For 8 crystals of three elements, the effective electron mass and band gap were obtained from PBEsol calculations carried out with ABINIT 10.8.3, and the results are collected in the following table. Before the calculations, the structures were relaxed with PBE. The column for mean atomic mass follows from the formula of each crystal and does not depend on the calculations.

| crystal | structure | electron mass (mₑ) | band gap (eV) | mean atomic mass (u) |
|---|---|---|---|---|
| Zn2SeS | P-4m2 | 0.12 | 1.4 | 60.4 |
| HfPbO3 | cubic perovskite | 0.27 | 2.3 | 86.7 |
| Al3AsP2 | Pmm2 | 0.30 | 1.2 | 36.3 |
| Rb2ClF | P4/mbm | 0.44 | 4.3 | 56.3 |
| BaSrF4 | P4/mmm | 0.53 | 6.3 | 50.2 |
| Si3SnC4 | P-43m | 0.59 | 1.7 | 31.4 |
| Rb2PtS2 | Immm | 0.69 | 1.1 | 86.0 |
| TlIO4 | F-43m | 1.37 | 2.6 | 65.9 |

The values of the effective electron mass and the band gap vary independently of each other in this table, as far as can be seen. Among the crystals in the table, TlIO4 has the largest effective electron mass, at 1.37 mₑ, while Zn2SeS has the smallest, at 0.12 mₑ.